**Young's modulus, bulk modulus and lattice parameter a for crystals of space group P321 that contain nitrogen**

The table below lists the Young's modulus, bulk modulus and lattice parameter a of 8 crystals of space group P321 that contain nitrogen, all calculated with MACE-MPA-0 in MACE 0.3.16.

| crystal | Young's modulus (GPa) | bulk modulus (GPa) | a (Å) |
|---|---|---|---|
| NbMoN2 | 116 | 314 | 5.1133 |
| Co3Ni3N2 | 175 | 183 | 4.5414 |
| Ta5Cr5N12 | 178 | 173 | 5.1028 |
| NbVN2 | 217 | 275 | 5.0446 |
| TaNbN2 | 266 | 355 | 5.1432 |
| TiNbN2 | 285 | 281 | 5.1243 |
| Ta5V5N12 | 298 | 214 | 5.1072 |
| Ta5Nb5N12 | 413 | 284 | 5.2422 |

In this set, no crystal has a lattice parameter a above that of Ta5Nb5N12 (5.2422 Å), and none has one below that of Co3Ni3N2 (4.5414 Å). As a rule, the lattice parameter a and the bulk modulus rise together here, although the rule need not hold for every pair. Check Ta5Cr5N12 and Co3Ni3N2 for yourself. Ta5Cr5N12 has the larger lattice parameter a (5.1028 Å, against 4.5414 Å for Co3Ni3N2), yet its bulk modulus (173 GPa) is lower than that of Co3Ni3N2 (183 GPa). With lattice parameters a of 5.1432 Å and 5.1243 Å, TaNbN2 and TiNbN2 are close in lattice parameter a, but their bulk moduli (355 GPa and 281 GPa) are not.